SIESTA was used to calculate elastic constant C33, lattice parameter a and estimated Vickers hardness at the PBEsol+D3(BJ) level for 7 crystals with the wurtzite structure, and the table reports the values obtained.

```json
[
  {"crystal": "SiC", "C33 (GPa)": 556.19, "a (Å)": 3.0730, "estimated Vickers hardness (GPa)": 28.0},
  {"crystal": "GeC", "C33 (GPa)": 445.64, "a (Å)": 3.2177, "estimated Vickers hardness (GPa)": 22.3},
  {"crystal": "GaN", "C33 (GPa)": 372.58, "a (Å)": 3.1768, "estimated Vickers hardness (GPa)": 15.2},
  {"crystal": "GaP", "C33 (GPa)": 188.46, "a (Å)": 3.8242, "estimated Vickers hardness (GPa)": 7.7},
  {"crystal": "GaAs", "C33 (GPa)": 156.54, "a (Å)": 3.9813, "estimated Vickers hardness (GPa)": 6.4},
  {"crystal": "InP", "C33 (GPa)": 134.26, "a (Å)": 4.1353, "estimated Vickers hardness (GPa)": 4.8},
  {"crystal": "InAs", "C33 (GPa)": 113.28, "a (Å)": 4.2818, "estimated Vickers hardness (GPa)": 3.8}
]
```

The largest value of lattice parameter a is found for InAs, the smallest for SiC. The two values are 4.2818 Å and 3.0730 Å. In general, where the estimated Vickers hardness is higher, the lattice parameter a is smaller. The tendency does not hold for GeC compared with GaN. Although the estimated Vickers hardness of GeC is higher (22.3 GPa against 15.2 GPa), its lattice parameter a, 3.2177 Å, is larger than the 3.1768 Å of GaN. In the series GaN 3.1768 Å, GaP 3.8242 Å, GaAs 3.9813 Å, one element is replaced by the next one down its group at each step, and the lattice parameter a rises at every step.